The table lists density of states near the Fermi level and work function for 11 films that contain silicon, calculated with BLYP in SIESTA. Before these calculations, all structures had been relaxed with PBE.

```
crystal	crystal structure	film	DOS within 0.2 eV of the Fermi level (states/eV per atom)	work function (eV)
CrCo2Si(110)	Heusler	4.0 Å	1.20	3.98
Zr3Ru2WSi3(010)	Amm2	5.9 Å	0.94	3.22
YTiSi(100)	P4/nmm	4.0 Å	0.87	1.99
TiSi2(001)	Cmcm	3.6 Å	0.76	3.74
ZrHfSi2(010)	Pmc2_1	15.9 Å	0.58	3.19
WMoSi2Ge2(100)	C2/m	12.1 Å	0.58	4.05
TiNiSiGe(100)	Pmn2_1	7.7 Å	0.56	3.80
TiVSi4(010)	Amm2	7.0 Å	0.54	3.92
Co2NiSi6(100)	Immm	5.7 Å	0.50	4.37
Pt2SiGe(010)	P2_1/m	7.3 Å	0.41	4.30
PtSi4(101)	P4/nbm	7.3 Å	0.30	4.13
```

The table shows a tendency toward a smaller work function in crystals with a higher density of states near the Fermi level. The tendency does not hold for CrCo2Si(110) and ZrHfSi2(010). Although the density of states near the Fermi level of CrCo2Si(110) (1.20 states/eV per atom) is higher than that of ZrHfSi2(010) (0.58 states/eV per atom), its work function (3.98 eV) is larger than that of ZrHfSi2(010) (3.19 eV). Density of states near the Fermi level ranges from 0.30 states/eV per atom for PtSi4(101) to 1.20 states/eV per atom for CrCo2Si(110).